Worked example: band gaps of crystals that contain sodium

In this exercise we work with 12 crystals that contain sodium, whose band gaps were computed at the LDA level in FLEUR MaX-R8.1. These values were computed on structures relaxed beforehand with PBEsol. Mean atomic masses need no calculation of this kind, since they follow from the formula.

```
crystal     structure  mean atomic mass (u)  band gap (eV)
Na2O            Pn-3m                 20.66           0.63
NaF         rock salt                 20.99           5.96
Na2ClF         P4/mmm                 25.11           4.93
NaTiO2           R-3m                 25.71           0.00
K2NaScF6        Fm-3m                 26.01           6.64
NaS          P6_3/mmc                 27.52           1.11
NaTiCuN2        P-4m2                 32.48           1.11
Na4SeS         P4/mmm                 33.83           2.05
NaLaTi2O6       Fm-3m                 35.36           1.74
NaLi5Sb2         P3m1                 37.65           0.63
NaCuSi       P6_3/mmc                 38.21           0.00
Cs2NaGaCl6       R-3m                 57.12           3.06
```

No clear connection between band gap and mean atomic mass can be read from these values. Splitting the table helps. For the 3 crystals that contain fluorine, the mean band gap is 5.84 eV, and for the remaining ones it is 1.15 eV.